Values of volumes per atom calculated for crystals that contain oxygen

Calculations with PBE+D3, carried out in CP2K, provided the volumes per atom of the 16 crystals that contain oxygen given in the table. Mean atomic masses were obtained from the chemical formulas rather than from the calculations.

```
crystal,structure,volume per atom (Å³),mean atomic mass (u)
TlHg3O2,Pmma,24.22,140
Sr2CuO3,Immm,14.81,48
CdSnO2,P4/nmm,16.94,66
AgNO3,R-3c,13.37,34
Te3O4,Pmmm,22.81,64
Li2H2SO5,P2_1,10.09,13
ZnSnO2,P4mm,17.05,54
Si2GeSnO8,Pmmm,9.52,31
ZnCdSn2O6,Cm,13.54,51
GeCO4,P2_1,10.58,25
SiO2,P6_222,13.80,20
BaSnO3,cubic perovskite,14.82,61
KIO3,P1,18.37,43
Zn3CdHg2O6,Cm,14.73,67
Ba3Zn3AsPTeO14,P3,15.41,46
SnO2,Fddd,23.29,50
```

In general, a higher mean atomic mass is accompanied by a larger volume per atom. An exception to this trend is Zn3CdHg2O6: its mean atomic mass is higher than that of KIO3 (67 u vs 43 u), yet its volume per atom is smaller (14.73 Å³ vs 18.37 Å³). Of the crystals listed, TlHg3O2 has the largest volume per atom (24.22 Å³) and Si2GeSnO8 the smallest volume per atom (9.52 Å³).